### Distance to the site's neighbours, change in volume per atom and density of states near the Fermi level for point defects in crystals that contain zirconium

The table lists the distance to the site's neighbours, change in volume per atom and density of states near the Fermi level of 8 point defects in crystals that contain zirconium, calculated with r2SCAN in VASP.

```
crystal,crystal structure,defect,mean distance to neighbours (Å),change in volume (%),DOS within 0.4 eV of the Fermi level (states/eV per atom)
ZrW2,cubic Laves,12.5% Sc,3.20,-0.1,0.493
ZrAl3,I4/mmm,25% Ta,2.86,-2.5,0.258
ZrCo2,cubic Laves,12.5% Nb,2.83,-0.9,1.216
ZrHfC2,P4/mmm,6.25% O,2.38,-0.4,0.154
Zr2Hf5N7,C2/m,14.3% O,2.34,0.2,0.311
ZrHf5N6,P-6m2,5.56% B,2.29,1.1,0.234
ZrHfN2,C2/m,25% C,2.27,2.2,0.268
ZrN,Cmcm,"25% C, −1.5% biaxial strain in the (11-20) plane",2.27,1.2,0.243
```

- Where the distance to the site's neighbours is larger, the change in volume per atom is usually smaller.
- Compare ZrW2 with 12.5% Sc and ZrCo2 with 12.5% Nb: distance to the site's neighbours 3.20 Å against 2.83 Å, change in volume per atom -0.1 % against -0.9 %. Despite the larger distance to the site's neighbours, ZrW2 with 12.5% Sc has the larger change in volume per atom.
- Mean distance to the site's neighbours: 2.29 Å for the 4 crystals that contain nitrogen, 2.82 Å for the rest.